Table of ionisation energy and band gap for 15 films with (001) faces that contain oxygen. The calculations were done in SIESTA with PBE. Structures come from an earlier relaxation with PBEsol.

| crystal | crystal structure | film | ionisation energy (eV) | band gap (eV) |
|---|---|---|---|---|
| SnSO(001) | P2_13 | 8.6 Å | 5.883 | 0.71 |
| La2CdSnO6(001) | P2_1/c | 6.0 Å | 5.379 | 2.25 |
| BaLa2ZrO6(001) | P2_1/c | 6.0 Å | 4.354 | 3.01 |
| MgGeO3(001) | C2/c | 7.6 Å | 6.387 | 1.87 |
| AlGaO3(001) | C2/m | 5.6 Å | 6.670 | 2.13 |
| YNbO4(001) | P2/c | 7.9 Å | 6.926 | 3.52 |
| KClO4(001) | Pnma | 10.9 Å | 7.216 | 5.78 |
| ZnSnO3(001) | C2/m | 7.5 Å | 7.535 | 1.83 |
| MnWO4(001) | P2/c | 5.0 Å | 5.647 | 1.78 |
| Ti3O5(001) | Cmcm | 5.0 Å | 4.587 | 0.83 |
| TiO2(001) | I4_1/amd | 7.2 Å | 6.003 | 1.56 |
| ZrHfO4(001) | P2_1 | 10.4 Å | 4.355 | 3.33 |
| ZrO2(001) | P4_2/mnm | 6.5 Å | 6.289 | 3.95 |
| KAgSiO3(001) | C2/c | 7.5 Å | 5.039 | 2.39 |
| LaScO3(001) | Pnma | 5.6 Å | 5.320 | 3.47 |

There is no obvious pattern linking ionisation energy to band gap among these crystals. YNbO4(001) and LaScO3(001) have nearly the same band gap (3.52 eV and 3.47 eV) but clearly different ionisation energies: 6.926 eV and 5.320 eV.